Results for crystals of space group I-42d: minimum optical phonon frequency and volume per atom

For 13 crystals of space group I-42d we compute the minimum optical phonon frequency and volume per atom with PET-MAD-S 1.6 in UPET. The table gives the values.

| crystal | min. optical phonon at Γ (cm⁻¹) | volume per atom (Å³) |
|---|---|---|
| Hf2SiN4 | 100.4 | 12.18 |
| Zr2SiN4 | 134.4 | 12.58 |
| CuBiN2 | 86.3 | 14.49 |
| ScInN2 | 139.2 | 15.11 |
| ZnSiP2 | 106.7 | 18.94 |
| Cu2TeS | 68.6 | 20.76 |
| AgGaS2 | 40.3 | 21.55 |
| ZnSnP2 | 87.1 | 22.67 |
| YCuS2 | 46.9 | 23.06 |
| SiPbAs2 | 31.4 | 25.49 |
| Ga2GeTe | 63.9 | 26.41 |
| InCuTe2 | 52.5 | 30.27 |
| AgInTe2 | 27.1 | 34.05 |

ScInN2 gives the highest minimum optical phonon frequency, 139.2 cm⁻¹. At the other end, AgInTe2 gives 27.1 cm⁻¹. In most cases a larger volume per atom comes with a lower minimum optical phonon frequency.

A comparison of ScInN2 and Hf2SiN4 runs against this tendency. ScInN2 has the larger volume per atom of the two (15.11 Å³ against 12.18 Å³), while its minimum optical phonon frequency (139.2 cm⁻¹) is higher than that of Hf2SiN4 (100.4 cm⁻¹). For the 4 crystals that contain nitrogen, the mean minimum optical phonon frequency is 115.1 cm⁻¹, compared with 58.3 cm⁻¹ for the rest.